Computed effective hole mass, Poisson's ratio and shear modulus for crystals that contain titanium

This table collects calculated effective hole mass, Poisson's ratio and shear modulus for 8 crystals that contain titanium, obtained with PBE in CP2K.

```
crystal            structure  hole mass (mₑ)  Poisson's ratio  shear modulus (GPa)
BaTiO3                   R3m           1.551             0.30                   42
ZrHfTiSiO8             I-4m2           3.869             0.34                   71
TiSiC2                   R3m           1.423             0.33                   71
TiFeTe          half-Heusler           1.243             0.29                   71
BaCa2Ti3O9              Cmmm           1.162             0.29                   81
PbTiO3      cubic perovskite           0.425             0.27                   92
Ba2TiSnO6              Fm-3m           1.145             0.22                   94
BaTiO3      cubic perovskite           1.123             0.23                  108
```

Crystals with a larger effective hole mass tend to have a lower shear modulus. ZrHfTiSiO8 has a larger effective hole mass than BaTiO3 (R3m), 3.869 mₑ against 1.551 mₑ. Its shear modulus is nevertheless higher, 71 GPa against 42 GPa. The highest shear modulus in the table belongs to BaTiO3 (cubic perovskite), at 108 GPa, and the lowest to BaTiO3 (R3m), at 42 GPa.